This table covers 9 crystals of space group P3m1. Its columns hold the volume per atom, formation energy and density, which we obtain from PBEsol calculations in VASP.

```
crystal      volume per atom (Å³)  formation energy (eV/atom)  density (g/cm³)
SiSnPbC                      20.9                      0.5264            7.280
Ga2In4Sb5N                   29.2                      0.0798            5.785
Al4CoCu3                     13.3                     −0.0054            5.592
AlIn7Sb5As3                  31.5                     −0.0949            5.492
In3TlAs4                     28.7                     −0.0961            6.130
Co2Pd2SiGe                   12.7                     −0.3386            9.397
Zr3Nb3C4                     14.2                     −0.5749            7.030
Cd5CoO6                      15.4                     −0.9164            6.436
HfTiVN3                       9.7                     −1.6728            9.083
```

We find the highest density for Co2Pd2SiGe, at 9.397 g/cm³, and the lowest density for AlIn7Sb5As3, at 5.492 g/cm³. Where the volume per atom is larger, the density tends to be lower.

The tendency fails for SiSnPbC against Al4CoCu3: the volume per atom of SiSnPbC is larger (20.9 Å³ versus 13.3 Å³), and still its density is higher (7.280 g/cm³ versus 5.592 g/cm³). Density divides the mean atomic mass by the volume per atom. For SiSnPbC the mass is 92 u, for Al4CoCu3 it is 45 u. This higher mass is why SiSnPbC is the denser of the two, even with its larger volume per atom. On average, the density is 5.802 g/cm³ for the 3 crystals that contain indium and 7.470 g/cm³ for the others.